Below are the outward shift of the neighbours and defect formation energy of 10 point defects in crystals that contain molybdenum. None of these values is measured: each was calculated with PBE+D3(BJ), using GPAW.

```
crystal    crystal structure                                                                                 defect  mean outward shift of neighbours (Å)  defect formation energy (eV)
NbMoSe4                P-6m2                                                    Nb-on-Mo antisite, cell of 24 atoms                                   0.0                         -0.54
TaMoSeS3                P3m1                                       Se-on-S antisite (site 2 of 3), cell of 24 atoms                                   0.0                          0.64
VMoTe3S                 P3m1                                             Te vacancy (site 2 of 3), cell of 23 atoms                                   0.2                          1.36
WMoP2Cl2                P3m1  Cl vacancy (next to 3 W), +2.25% biaxial strain in the (0001) plane, cell of 23 atoms                                   0.0                          2.91
WMoSe4                 P-6m2  Se vacancy (next to 3 Mo), −1.6% biaxial strain in the (0001) plane, cell of 23 atoms                                   0.0                          2.96
NbMoSe2S2               P3m1                                            Se vacancy (next to 3 Mo), cell of 23 atoms                                   0.0                          3.27
WMoTeS3                 P3m1                                              S vacancy (site 1 of 3), cell of 23 atoms                                   0.0                          3.60
Mo4TeSe7                  Pm                                             Mo vacancy (site 2 of 4), cell of 23 atoms                                  -0.1                          4.67
Mo2Se3S                P-3m1                              S-on-Mo antisite (next to 3 S and 3 Se), cell of 36 atoms                                   0.1                          5.48
TaMoS4                 P-6m2                                                           Ta vacancy, cell of 23 atoms                                   0.0                          5.56
```

The Ta vacancy in TaMoS4 has the highest defect formation energy in the table, at 5.56 eV, whereas the lowest defect formation energy belongs to the Nb-on-Mo antisite in NbMoSe4, at -0.54 eV. In this table there is no clear relation between the defect formation energy and the outward shift of the neighbours.

The defects considered here carry no charge. Their energies are given for atoms exchanged with the pure elements.